This table gives maximum atomic spin moment and Fermi velocity for 9 crystals that contain gadolinium. The values are not measured. They were calculated with PBEsol, using PySCF. Only the mean atomic mass does not come from the calculations. It is computed from the formula.

| crystal | structure | max. spin moment of an atom (μB) | mean atomic mass (u) | mean Fermi velocity (×10⁵ m/s) |
|---|---|---|---|---|
| GdAg | CsCl type | 7.4 | 133 | 4.4 |
| GdS | rock salt | 7.1 | 95 | 9.9 |
| GdCu | CsCl type | 7.4 | 110 | 4.4 |
| GdPt3 | Cu3Au type | 7.0 | 186 | 4.2 |
| LiGd | CsCl type | 8.1 | 82 | 3.6 |
| GdAs | NiAs type | 7.1 | 116 | 5.4 |
| GdO | zinc blende | 7.9 | 87 | 2.5 |
| GdS | zinc blende | 7.4 | 95 | 4.5 |
| GdZn | CsCl type | 7.5 | 111 | 4.5 |

Of all crystals in the table, LiGd has the largest maximum atomic spin moment and GdPt3 the smallest. The table shows a tendency for the maximum atomic spin moment to decrease as the mean atomic mass increases. Some crystals do not fit this tendency.

GdAg and GdS (rock salt) do not follow this tendency. GdAg has the higher mean atomic mass (133 u against 95 u), but its maximum atomic spin moment is larger (7.4 μB against 7.1 μB). The tendency also fails for GdZn and GdS (zinc blende). GdZn has the higher mean atomic mass of the two (111 u and 95 u), yet the maximum atomic spin moment of GdZn, 7.5 μB, is larger than the 7.4 μB of GdS (zinc blende).